The table below lists the formation energy and effective electron mass of 7 crystals of space group Pm, calculated with PBEsol in Quantum ESPRESSO. The mean atomic mass is not a result of the calculations. It follows directly from the formula.

```
crystal     formation energy (eV/atom)  electron mass (mₑ)  mean atomic mass (u)
MgZn2CdTe4                       -0.47                 0.1                 97.23
MgZn2CdSe4                       -0.75                 0.1                 72.92
YSc2AlN4                         -1.66                 0.7                 32.73
Mg3Zn4CdO8                       -1.84                 0.2                 35.93
CaMg7O2F12                       -3.37                 0.5                 21.37
CaY2Te3Se                        -1.58                 0.3                 97.09
MgZn2CdS4                        -0.90                 0.2                 49.46
```

Averaged over the 4 crystals that contain cadmium, the effective electron mass is 0.2 mₑ. For the rest it is 0.5 mₑ. As a rule, the formation energy tends to be lower where the effective electron mass is larger. Against the tendency, the formation energy of CaY2Te3Se is higher than that of Mg3Zn4CdO8 (-1.58 eV/atom against -1.84 eV/atom), even though CaY2Te3Se has the larger effective electron mass (0.3 mₑ against 0.2 mₑ).